### Longitudinal speed of sound, formation energy and Young's modulus for crystals that contain aluminium

Below are longitudinal speed of sound, formation energy and Young's modulus of 12 crystals that contain aluminium, all computed with PET-OMat-S in UPET.

| crystal | structure | longitudinal speed of sound (km/s) | formation energy (eV/atom) | Young's modulus (GPa) |
|---|---|---|---|---|
| GaAlN2 | P3m1 | 8.52 | -0.9853 | 289 |
| Al3CuRu2 | Cmmm | 6.47 | -0.6071 | 245 |
| Al6As5P | P3m1 | 6.04 | -0.5002 | 103 |
| Al2Ga2AsP3 | Fmm2 | 6.24 | -0.4909 | 114 |
| AlWN2 | Imm2 | 6.64 | -0.3903 | 351 |
| AlGa2In2P5 | Imm2 | 5.54 | -0.3680 | 99 |
| AlPtPb | Imma | 3.13 | -0.3242 | 56 |
| AlNi4 | I4/m | 6.13 | -0.3236 | 209 |
| Al3GaIn2SbAs5 | Cm | 4.62 | -0.3053 | 80 |
| AlGa2In5Te8 | C2 | 2.48 | -0.2616 | 30 |
| Al6Cu2Ru | P-3m1 | 5.81 | -0.2320 | 96 |
| Al5Cu3Ag2 | C2/m | 5.04 | -0.1178 | 103 |

The longitudinal speed of sound is mostly lower where the formation energy is higher. Al6Cu2Ru and AlPtPb break the pattern. The formation energy of Al6Cu2Ru is higher (-0.2320 eV/atom against -0.3242 eV/atom), but its longitudinal speed of sound is higher (5.81 km/s against 3.13 km/s). Of all entries, Al5Cu3Ag2 has the highest formation energy (-0.1178 eV/atom) and GaAlN2 the lowest (-0.9853 eV/atom). With almost equal formation energies, -0.3242 eV/atom and -0.3236 eV/atom, AlPtPb and AlNi4 still differ clearly in longitudinal speed of sound: 3.13 km/s against 6.13 km/s.